We calculated the density of states near the Fermi level, work function and surface energy of 10 films with (100) faces with PBEsol as implemented in the unnamed code, and the values are collected in the table.

| crystal | crystal structure | film | DOS within 0.2 eV of the Fermi level (states/eV per atom) | work function (eV) | surface energy (J/m²) |
|---|---|---|---|---|---|
| BaPtSi3(100) | I4mm | 6.6 Å | 0.527 | 3.72 | 1.0 |
| Ta6Nb(100) | C2/m | 15.4 Å | 1.260 | 4.15 | 2.8 |
| RuB2(100) | Pmmn | 18.5 Å | 0.246 | 5.11 | 2.9 |
| YPd2Ge2(100) | I4/mmm | 6.3 Å | 0.776 | 4.27 | 1.5 |
| ThOsSi3(100) | I4mm | 8.4 Å | 0.534 | 4.18 | 1.7 |
| ThPt2B2C(100) | I4/mmm | 3.8 Å | 0.488 | 4.47 | 2.0 |
| Gd2CuO4(100) | I4/mmm | 3.9 Å | 0.232 | 4.76 | 1.2 |
| Nb8Sn(100) | I4/mmm | 9.8 Å | 1.228 | 3.94 | 2.7 |
| Ca2CuCl2O2(100) | I4/mmm | 5.7 Å | 0.337 | 4.72 | 0.9 |
| Li2InSbSe4(100) | I-4m2 | 11.1 Å | 0.049 | 4.75 | 0.2 |

- When the crystals were compared pairwise, the one with the higher density of states near the Fermi level usually had the smaller work function.
- Compared with BaPtSi3(100), Ta6Nb(100) had a higher density of states near the Fermi level (1.260 states/eV per atom against 0.527 states/eV per atom) but a larger work function (4.15 eV against 3.72 eV), contrary to the trend.
- RuB2(100) and Li2InSbSe4(100) were also an exception: RuB2(100) had the higher density of states near the Fermi level (0.246 states/eV per atom against 0.049 states/eV per atom), yet its work function was larger than that of Li2InSbSe4(100) (5.11 eV against 4.75 eV).